# Calculated values: volume per atom and maximum atomic spin moment of crystals that contain sodium

For 15 crystals that contain sodium, the table gives the volume per atom and maximum atomic spin moment as calculated with PBE in VASP. The mean atomic mass follows from the formula and is not a calculated result.

| crystal | volume per atom (Å³) | mean atomic mass (u) | max. spin moment of an atom (μB) |
|---|---|---|---|
| Na3NiSb2 (Ibam) | 27.7 | 61.9 | 0.0 |
| Na2VF6 (C2/m) | 14.4 | 23.4 | 1.0 |
| Na6MnSi3P (P6_3mc) | 24.4 | 28.0 | 1.1 |
| NaCo3B (P6/mmm) | 11.6 | 42.1 | 1.1 |
| Na7CrP4 (Pmn2_1) | 21.7 | 28.1 | 1.3 |
| Na2Ti3Cl8 (R-3m) | 23.7 | 36.4 | 1.6 |
| Na4CoPd (Fmmm) | 22.8 | 42.9 | 1.8 |
| NaLiTiCoO4 (Cm) | 10.2 | 25.1 | 2.5 |
| NaZr2CoF11 (C2/m) | 14.7 | 31.6 | 2.7 |
| NaCrP2S7 (C2) | 24.9 | 32.9 | 2.8 |
| Na3FeAs2 (Ibam) | 23.2 | 45.8 | 2.9 |
| NaCrSe2 (R-3m) | 21.1 | 58.2 | 3.0 |
| NaSr2MnAs3 (Cm) | 26.0 | 68.3 | 3.5 |
| NaLiMn2O4 (P2/m) | 10.5 | 25.5 | 3.6 |
| Na2V3MnO8 (R3) | 11.5 | 27.3 | 4.2 |

In the table, the largest volume per atom belongs to Na3NiSb2 (27.7 Å³) and the smallest volume per atom to NaLiTiCoO4 (10.2 Å³). Crystals with a higher mean atomic mass tend to have a larger volume per atom. NaCo3B runs against this tendency: its mean atomic mass is higher than that of Na6MnSi3P (42.1 u vs. 28.0 u), but its volume per atom is smaller (11.6 Å³ vs. 24.4 Å³). Likewise, NaCrSe2 has a higher mean atomic mass than NaCrP2S7 (58.2 u vs. 32.9 u) but a smaller volume per atom (21.1 Å³ vs. 24.9 Å³). Averaged over the 3 crystals that contain oxygen, the volume per atom is 10.7 Å³. The remaining crystals average 21.4 Å³. Nearly equal mean atomic mass does not imply similar volume per atom: NaCo3B and Na4CoPd have 42.1 u and 42.9 u, but 11.6 Å³ and 22.8 Å³.